Below are 10 films that contain oxygen, each with its electron affinity, ionisation energy and band gap as calculated with PBE in CP2K 2026.2. Before these calculations, the structures had been relaxed with PBEsol.

| crystal | crystal structure | film | electron affinity (eV) | ionisation energy (eV) | band gap (eV) |
|---|---|---|---|---|---|
| ZrSiO4(110) | F-43m | 8.8 Å | 4.8 | 5.81 | 1.01 |
| LiGeBO4(100) | I-4 | 9.0 Å | 3.9 | 7.20 | 3.34 |
| LaTaSi2O8(100) | I-4m2 | 6.9 Å | 4.1 | 7.32 | 3.19 |
| Al2In2S5O(100) | C2 | 4.5 Å | 5.1 | 5.89 | 0.75 |
| La2ScAlO6(11-20) | R-3 | 11.1 Å | 2.2 | 5.94 | 3.75 |
| GeSnO4(110) | I4_1md | 9.2 Å | 6.5 | 8.08 | 1.62 |
| ZrHfO4(110) | I4_1/a | 3.6 Å | 2.4 | 6.17 | 3.74 |
| CaMgO4(001) | P2_1/c | 10.3 Å | 1.2 | 4.45 | 3.21 |
| Na3VO4(100) | I-42m | 7.5 Å | 3.5 | 5.45 | 1.95 |
| HfCdO3(11-20) | R3c | 5.5 Å | 3.8 | 5.94 | 2.13 |

Crystals with a larger band gap mostly have a smaller electron affinity. Na3VO4(100) and LiGeBO4(100) are one counterexample. The band gap of LiGeBO4(100) (3.34 eV) is larger than that of Na3VO4(100) (1.95 eV), but the electron affinity of LiGeBO4(100) (3.9 eV) is larger than that of Na3VO4(100) (3.5 eV).